### Calculated mean nearest-neighbour distance and bulk modulus for crystals that contain mercury

What follows is a table of 19 crystals that contain mercury. The mean nearest-neighbour distance and bulk modulus in it were calculated at the PBE level with the unnamed code.

| crystal | mean nearest-neighbour distance (Å) | bulk modulus (GPa) |
|---|---|---|
| TiCo2Hg (Heusler) | 2.62 | 171.1 |
| ZnHgO2 (P3m1) | 2.04 | 94.9 |
| Be3HgSeS3 (P3m1) | 2.18 | 72.5 |
| HgS (P6_3mc) | 2.59 | 50.2 |
| Zn2Hg2TeSe2S (R3m) | 2.53 | 45.9 |
| CdHg5Se6 (Pm) | 2.70 | 42.8 |
| HgSe (zinc blende) | 2.71 | 42.5 |
| Mg2Hg2TeSe2S (Pm) | 2.61 | 41.6 |
| Hg4TeSe3 (P-43m) | 2.74 | 40.1 |
| CdHgTeS (R3m) | 2.65 | 39.7 |
| NaSc3HgSb3As (R3m) | 2.78 | 38.1 |
| Hg2TeSe (R3m) | 2.75 | 37.5 |
| Hg3Te2Se (P3m1) | 2.79 | 36.3 |
| Hg4Te3Se (P-43m) | 2.80 | 35.9 |
| SrCa3Hg2Sn2 (P-4m2) | 3.35 | 35.3 |
| HgTe (wurtzite) | 2.88 | 33.8 |
| Hg3SI (Pm-3m) | 2.92 | 27.3 |
| NaHg2SI (P4/mmm) | 2.90 | 22.2 |
| Na2HgSI (P4/mmm) | 2.89 | 20.5 |

In this set, SrCa3Hg2Sn2 has the largest mean nearest-neighbour distance, 3.35 Å, and ZnHgO2 the smallest, 2.04 Å. There is a general tendency for the mean nearest-neighbour distance to be smaller when the bulk modulus is higher, but it is a tendency, not a strict rule. TiCo2Hg and Zn2Hg2TeSe2S go against the trend. The bulk modulus is higher for TiCo2Hg (171.1 GPa versus 45.9 GPa), but the mean nearest-neighbour distance of TiCo2Hg (2.62 Å) is larger than that of Zn2Hg2TeSe2S (2.53 Å).